**Films with (10-10) faces: calculated density of states near the Fermi level and work function**

Listed below are the calculated density of states near the Fermi level and work function of 14 films with (10-10) faces. All values come from PBE calculations carried out in GPAW. Before these calculations, the structures were relaxed with PBEsol.

| crystal | crystal structure | film | DOS within 0.2 eV of the Fermi level (states/eV per atom) | work function (eV) |
|---|---|---|---|---|
| LiC6(10-10) | P6/mmm | 14.9 Å | 0.3 | 5.469 |
| Pt2TeSe(10-10) | – | 7 Å, Se at the surface | 0.7 | 5.263 |
| Zr4AsN3(10-10) | – | 11 Å, As at the surface | 0.5 | 4.819 |
| Ru(10-10) | hcp | 14.0 Å | 1.2 | 4.805 |
| MoC(10-10) | NiAs type | 5.0 Å | 0.7 | 4.544 |
| CoTe(10-10) | NiAs type | 6.7 Å | 1.0 | 4.380 |
| In3Ni2(10-10) | P-3m1 | 3.8 Å | 0.9 | 4.206 |
| Ti2Al7Pt6(10-10) | – | 11 Å, Ti at the surface | 0.6 | 4.066 |
| LiCdCu2(10-10) | P6_3/mmc | 11.0 Å | 0.3 | 3.934 |
| Hf(10-10) | hcp | 11.0 Å | 1.3 | 3.907 |
| ZrN(10-10) | – | 8 Å, N at the surface | 0.4 | 3.907 |
| Ti2NCl(10-10) | P-3m1 | 10.5 Å | 0.5 | 3.765 |
| NbN(10-10) | NiAs type | 12.8 Å | 0.4 | 3.618 |
| ZrTa2N3(10-10) | – | 8 Å, Zr at the surface | 0.4 | 3.447 |

Knowing the density of states near the Fermi level of a crystal in this table gives no clear indication of its work function. The 5 crystals that contain nitrogen have a mean work function of 3.911 eV, while the others have a mean of 4.508 eV.